I ran PBEsol calculations in the unnamed plane-wave code for 20 zinc-doped crystals, and the table gives their maximum gap near the Fermi level, change in volume per atom and distance to the site's neighbours.

| crystal | crystal structure | defect | max. gap near the Fermi level (eV) | change in volume (%) | mean distance to neighbours (Å) |
|---|---|---|---|---|---|
| TlS | I4/mcm | Zn-doped, cell of 32 atoms | 0.441 | -2.880 | 3.1970 |
| KInTe2 | I4/mcm | Zn-doped, cell of 32 atoms | 0.980 | -1.484 | 2.6924 |
| Sc2Ga5InN8 | P-42m | Zn-doped, cell of 32 atoms | 1.594 | -1.183 | 2.0209 |
| GaCd2AgTe4 | I-42m | Zn-doped, cell of 32 atoms | 0.512 | -0.509 | 2.6257 |
| Tl2BiSbTe4 | P-1 | Zn-doped, cell of 32 atoms | 0.320 | -0.369 | 3.1361 |
| GaAlP2 | I-42d | Zn-doped, cell of 32 atoms | 1.395 | -0.351 | 2.3467 |
| LiTaO3 | R3c | Zn-doped, cell of 40 atoms | 3.135 | -0.184 | 2.0170 |
| MgH2SeO5 | C2/c | Zn-doped, cell of 36 atoms | 3.490 | -0.160 | 2.1027 |
| AlGa2N3 | P6_3mc | Zn-doped, cell of 48 atoms | 2.268 | 0.138 | 1.9897 |
| CuBS2 | I-42d | Zn-doped, cell of 40 atoms | 1.513 | 0.488 | 2.2949 |
| AgCl | rock salt | Zn-doped, cell of 32 atoms | 0.687 | 0.680 | 2.4909 |
| CuBSe2 | I-42d | Zn-doped, cell of 40 atoms | 1.306 | 0.742 | 2.4228 |
| LiNbO3 | R3c | Zn-doped, cell of 40 atoms | 2.975 | 0.755 | 2.1521 |
| GeO2 | P3_121 | Zn-doped, cell of 27 atoms | 2.811 | 1.113 | 1.8659 |
| Cu2SiS3 | Cmc2_1 | Zn-doped, cell of 36 atoms | 0.994 | 1.127 | 2.3241 |
| YAlO3 | R32 | Zn-doped, cell of 40 atoms | 4.067 | 1.476 | 2.1913 |
| BP | wurtzite | Zn-doped, cell of 72 atoms | 0.605 | 1.485 | 2.1759 |
| Al3GaO6 | Cm | Zn-doped, cell of 30 atoms | 3.673 | 1.891 | 2.0762 |
| AlAg2BS4 | I-4 | Zn-doped, cell of 40 atoms | 1.987 | 2.529 | 2.2805 |
| Li2AlGaO4 | C222_1 | Zn-doped, cell of 32 atoms | 3.368 | 2.533 | 2.0252 |

The maximum gap near the Fermi level and the distance to the site's neighbours tend to move in opposite directions in this set. The tendency does not hold for Zn-doped YAlO3 and Zn-doped AlGa2N3. With 4.067 eV against 2.268 eV, Zn-doped YAlO3 has the larger maximum gap near the Fermi level, but its distance to the site's neighbours, 2.1913 Å, is larger than that of Zn-doped AlGa2N3, 1.9897 Å. The mean maximum gap near the Fermi level is 3.360 eV for the 7 crystals that contain oxygen and 1.123 eV for all other crystals in the table.